## Computed substitution energy, change in volume per atom and distance to the site's neighbours for a set of gallium-doped crystals

Below are 12 gallium-doped crystals with their substitution energy, change in volume per atom and distance to the site's neighbours. Every value comes from a SevenNet-l3i5+D3(BJ) calculation in SevenNet.

```
crystal	crystal structure	defect	substitution energy (eV)	change in volume (%)	mean distance to neighbours (Å)
ScInO3	R3c	Ga-doped, cell of 40 atoms	-0.36	-1.5	2.0770
PtSnSeS3	Pm	Ga-doped, cell of 24 atoms	-0.13	-2.9	2.4782
TiSnS4	P3m1	Ga-doped, cell of 24 atoms	0.08	-2.8	2.4644
SnSe2	CdI2 type	Ga-doped, cell of 27 atoms	0.32	-1.9	2.6312
Ge2SiN4	I-42d	Ga-doped, cell of 28 atoms	0.38	0.9	1.9207
Al2Ru	Fddd	Ga-doped, cell of 48 atoms	0.40	0.0	2.6382
AlN	wurtzite	Ga-doped, +2.4% biaxial strain in the (0001) plane, cell of 72 atoms	1.87	0.2	1.9676
Be4TeO7	F-43m	Ga-doped, cell of 48 atoms	1.99	2.3	1.8061
ScAlO3	R32	Ga-doped, cell of 40 atoms	2.80	0.8	2.0288
Al2O3	C2/m	Ga-doped, cell of 30 atoms	3.07	1.3	2.0033
ZnCN2	I-42d	Ga-doped, cell of 32 atoms	3.28	0.2	1.7613
Si5GeN8	Pm	Ga-doped, cell of 28 atoms	3.75	2.7	1.8743
```

The substitution energy ranges from -0.36 eV for Ga-doped ScInO3 to 3.75 eV for Ga-doped Si5GeN8. In general, the change in volume per atom is larger where the substitution energy is higher, though not in every case.

The tendency does not hold for Ga-doped ZnCN2 and Ga-doped Be4TeO7. The substitution energy of Ga-doped ZnCN2 is higher (3.28 eV against 1.99 eV), but its change in volume per atom is smaller (0.2 % against 2.3 %). Ga-doped TiSnS4 and Ga-doped ScInO3 also break the trend. The substitution energy of Ga-doped TiSnS4 is higher (0.08 eV vs. -0.36 eV), but its change in volume per atom is smaller (-2.8 % vs. -1.5 %). Averaged over the 3 crystals that contain tin, the substitution energy is 0.09 eV. For the remaining crystals it is 1.91 eV. Neutral defects only. The reference for exchanged atoms is the pure elements.